### Calculated substitution energy, distance to the site's neighbours and change in volume per atom of antimony-doped crystals

Using PET-OMat-S in UPET, substitution energy, distance to the site's neighbours and change in volume per atom were calculated for 8 antimony-doped crystals, and the table gives the results.

| crystal | crystal structure | defect | substitution energy (eV) | mean distance to neighbours (Å) | change in volume (%) |
|---|---|---|---|---|---|
| SnPb4TeSe4 | Cm | Sb-doped, cell of 30 atoms | 1.0 | 2.99 | −0.08 |
| CsBi2 | cubic Laves | Sb-doped, cell of 24 atoms | 0.0 | 3.43 | −0.03 |
| CdSnF6 | R-3 | Sb-doped, cell of 32 atoms | 1.3 | 1.98 | 0.55 |
| MgTiO3 | R3c | Sb-doped, cell of 40 atoms | 5.3 | 1.98 | 0.57 |
| GeSn3O8 | P2 | Sb-doped, cell of 24 atoms | 1.3 | 2.03 | 1.19 |
| La3CuGeSe7 | P6_3 | Sb-doped, cell of 24 atoms | 2.4 | 2.54 | 2.12 |
| MgAlGaO4 | Imma | Sb-doped, cell of 28 atoms | 6.8 | 2.20 | 5.11 |
| RuTe2 | Pa-3 | Sb-doped, cell of 24 atoms | 2.1 | 2.98 | 5.69 |

At the top of the range, Sb-doped MgAlGaO4 reaches a substitution energy of 6.8 eV. At the bottom stands Sb-doped CsBi2 with 0.0 eV. Crystals with a larger change in volume per atom mostly have a higher substitution energy as well, though not without exceptions.

Compare Sb-doped RuTe2 with Sb-doped MgTiO3: Sb-doped RuTe2 has the larger change in volume per atom, 5.69 % against 0.57 %, and still its substitution energy (2.1 eV) is lower than that of Sb-doped MgTiO3 (5.3 eV). Taking the 3 crystals that contain oxygen as one group, their mean substitution energy is 4.5 eV, against 1.4 eV for the rest. For these energies, the defects are neutral and the pure elements serve as the source and sink of atoms.